Values of longitudinal speed of sound, Poisson's ratio and transverse speed of sound for crystals of four elements

For 8 crystals of four elements, the longitudinal speed of sound, Poisson's ratio and transverse speed of sound were computed with PET-OMat-S using UPET, and the results are given in the table. Whether every one of these crystals can actually be made is not settled by such calculations. Some are known only on paper.

```json
[
  {"crystal": "HfTiCr2N4", "structure": "P2/m", "longitudinal speed of sound (km/s)": 7.38, "Poisson's ratio": 0.2509, "transverse speed of sound (km/s)": 4.25},
  {"crystal": "HfCoNiSi2", "structure": "Cmme", "longitudinal speed of sound (km/s)": 5.73, "Poisson's ratio": 0.3045, "transverse speed of sound (km/s)": 3.04},
  {"crystal": "NiCuIrRu", "structure": "Pmm2", "longitudinal speed of sound (km/s)": 5.31, "Poisson's ratio": 0.2933, "transverse speed of sound (km/s)": 2.87},
  {"crystal": "LiV2AgO4", "structure": "P2/m", "longitudinal speed of sound (km/s)": 5.74, "Poisson's ratio": 0.4046, "transverse speed of sound (km/s)": 2.30},
  {"crystal": "Al2In4Sb3As3", "structure": "P3m1", "longitudinal speed of sound (km/s)": 3.96, "Poisson's ratio": 0.2765, "transverse speed of sound (km/s)": 2.20},
  {"crystal": "SnPb3Te2S2", "structure": "P4/mmm", "longitudinal speed of sound (km/s)": 3.29, "Poisson's ratio": 0.2974, "transverse speed of sound (km/s)": 1.77},
  {"crystal": "Ga2In2Te5S", "structure": "Cm", "longitudinal speed of sound (km/s)": 2.64, "Poisson's ratio": 0.2204, "transverse speed of sound (km/s)": 1.58},
  {"crystal": "CdHgTeSe", "structure": "Pmm2", "longitudinal speed of sound (km/s)": 2.94, "Poisson's ratio": 0.3379, "transverse speed of sound (km/s)": 1.45}
]
```

There is a general tendency for the longitudinal speed of sound to be higher when the transverse speed of sound is higher. Compared with LiV2AgO4, HfCoNiSi2 has a higher transverse speed of sound (3.04 km/s versus 2.30 km/s) but a lower longitudinal speed of sound (5.73 km/s versus 5.74 km/s), contrary to the general pattern.